# Computed density, density of states near the Fermi level and volume per atom, crystals of two elements

The density, density of states near the Fermi level and volume per atom shown here were calculated for 8 crystals of two elements with GPAW at the PBEsol level.

```
crystal,density (g/cm³),DOS within 0.2 eV of the Fermi level (states/eV per atom),volume per atom (Å³)
Al5Rh (Amm2),4.36,0.40,15.103
Ti7V (P-6m2),4.92,1.35,16.273
AlCu (P2_1/m),5.54,0.21,13.572
Zr3N (R-3c),6.78,0.81,17.605
Ag3P (P6_3/mmc),8.63,0.20,17.050
LuCd (CsCl type),10.20,0.77,23.390
AlAu (Pnma),10.85,0.23,17.145
HfSe (WC type),11.35,0.10,18.834
```

In general, the volume per atom increases with the density, though not in every case. AlCu and Al5Rh go against this. AlCu has the higher density (5.54 g/cm³ against 4.36 g/cm³), yet its volume per atom, 13.572 Å³, is smaller than that of Al5Rh, 15.103 Å³. To obtain density in g/cm³, divide the mean atomic mass (in u) by the volume per atom (in Å³) and multiply by 1.6605.